The table below lists the change in volume per atom, substitution energy and distance to the site's neighbours of 10 point defects in crystals that contain magnesium, calculated with MACE-MPA-0 in MACE.

| crystal | crystal structure | defect | change in volume (%) | substitution energy (eV) | mean distance to neighbours (Å) |
|---|---|---|---|---|---|
| MgTe | Imm2 | As-doped, +0.5% biaxial strain in the (110) plane, cell of 32 atoms | 0.0 | 0.798 | 2.5419 |
| MgSiN2 | P3m1 | S-doped, cell of 36 atoms | 5.6 | 0.945 | 2.3119 |
| BaMgAgGe2 | I-4m2 | In-doped, cell of 45 atoms | 1.2 | 0.436 | 2.8604 |
| Mg2AgPd | P4/mmm | Li-doped, cell of 32 atoms | 0.2 | 0.178 | 3.0581 |
| MgScGaSnN4 | Pm | C-doped, +3.6% biaxial strain in the (100) plane, cell of 32 atoms | 0.5 | 2.719 | 2.0706 |
| MgSe | wurtzite | Bi-doped, cell of 72 atoms | 1.3 | 3.362 | 2.7683 |
| Mg3Zn2CdO6 | P3m1 | Ag-doped, cell of 36 atoms | 1.6 | 5.472 | 2.2879 |
| MgCuSn | half-Heusler | Li-doped, cell of 24 atoms | −0.6 | 0.083 | 2.7174 |
| Mg3ZnO4 | Pm-3m | S-doped, cell of 32 atoms | 4.6 | 4.970 | 2.3260 |
| MgPb2Te2Se | P3m1 | Tl-doped, cell of 24 atoms | 0.1 | 0.296 | 3.3046 |

Crystals with a larger distance to the site's neighbours tend to have a lower substitution energy, although the trend is not strict. Compare In-doped BaMgAgGe2 with Li-doped MgCuSn. The distance to the site's neighbours is 2.8604 Å for In-doped BaMgAgGe2 and 2.7174 Å for Li-doped MgCuSn, so it is larger for In-doped BaMgAgGe2, yet the substitution energy of In-doped BaMgAgGe2, 0.436 eV, is higher than the 0.083 eV of Li-doped MgCuSn. S-doped MgSiN2 and S-doped Mg3ZnO4 have nearly the same distance to the site's neighbours (2.3119 Å and 2.3260 Å), but clearly different substitution energies (0.945 eV and 4.970 eV). At the upper end of the distance to the site's neighbours values is Tl-doped MgPb2Te2Se with 3.3046 Å. At the lower end is C-doped MgScGaSnN4 with 2.0706 Å.